## A table of longitudinal speed of sound and estimated Vickers hardness for crystals of space group Cm

We calculated the longitudinal speed of sound and estimated Vickers hardness for 14 crystals of space group Cm and collected the results in the table below. The method was PET-OMAD-S, and the program was UPET 0.3.1.

| crystal | longitudinal speed of sound (km/s) | estimated Vickers hardness (GPa) |
|---|---|---|
| B4AsP3 | 9.41 | 19.1 |
| B4Sb2AsP | 6.68 | 13.7 |
| Si4Ge2SnC3 | 7.08 | 11.4 |
| AlGa2In3N6 | 6.40 | 11.4 |
| Si9GeC2 | 8.06 | 9.6 |
| Si9C | 8.51 | 9.0 |
| Si3Ge11 | 5.14 | 6.4 |
| AlIn5As2N4 | 4.91 | 6.0 |
| Si6Ge5Sn | 5.54 | 6.0 |
| Al2GaAs2P | 5.62 | 5.7 |
| AlGaInAs3 | 4.52 | 4.6 |
| Al8In2Sb5P5 | 5.01 | 4.4 |
| In3SbAs2 | 3.74 | 3.4 |
| GaIn4Sb3AsP | 3.75 | 3.3 |

As a rule, a higher longitudinal speed of sound went along with a higher estimated Vickers hardness in this table. The rule was a tendency, and it had exceptions. The trend did not hold for every pair. Si9C had the higher longitudinal speed of sound (8.51 km/s against 6.68 km/s), yet its estimated Vickers hardness (9.0 GPa) was lower than that of B4Sb2AsP (13.7 GPa).